For 11 films with (111) faces, net spin moment per atom, work function and density of states near the Fermi level were calculated with PBEsol, using VASP 6.6.1. The results are collected below. Structure relaxation had been done beforehand with PBE.

```
crystal         crystal structure                     film  net moment per atom (μB)  work function (eV)  DOS within 0.2 eV of the Fermi level (states/eV per atom)
Fe(111)                       bcc                    7.4 Å                     2.569                3.95                                                        1.1
Fe3Pd(111)             Cu3Au type                    4.3 Å                     2.252                4.74                                                        1.4
Fe3Pt(111)             Cu3Au type                    8.6 Å                     2.208                4.92                                                        1.2
Co(111)                       fcc                    8.1 Å                     1.695                5.09                                                        0.8
Ni3Pt(111)                      –   8 Å, Pt at the surface                     0.641                5.31                                                        1.8
MnBe3B2(111)                    –  11 Å, Mn at the surface                     0.495                3.89                                                        0.5
Nb2Co3Ir3(111)                  –   9 Å, Co at the surface                     0.433                4.59                                                        1.1
Ni6PtGe(111)                    –   8 Å, Ge at the surface                     0.350                5.01                                                        1.6
TiBe3B2(111)                    –  11 Å, Ti at the surface                     0.143                3.89                                                        0.4
Co2WSi3(111)                    –   12 Å, W at the surface                     0.057                4.35                                                        0.5
Zr2Ir3Ru3(111)                  –   9 Å, Ru at the surface                     0.000                4.54                                                        1.2
```

The mean work function is 5.08 eV among the 3 crystals that contain platinum and 4.38 eV among the others. Most crystals with a larger work function also have a higher density of states near the Fermi level, with some exceptions. Co(111) and Zr2Ir3Ru3(111) go against this. Co(111) has the larger work function (5.09 eV against 4.54 eV), yet its density of states near the Fermi level, 0.8 states/eV per atom, is lower than that of Zr2Ir3Ru3(111), 1.2 states/eV per atom.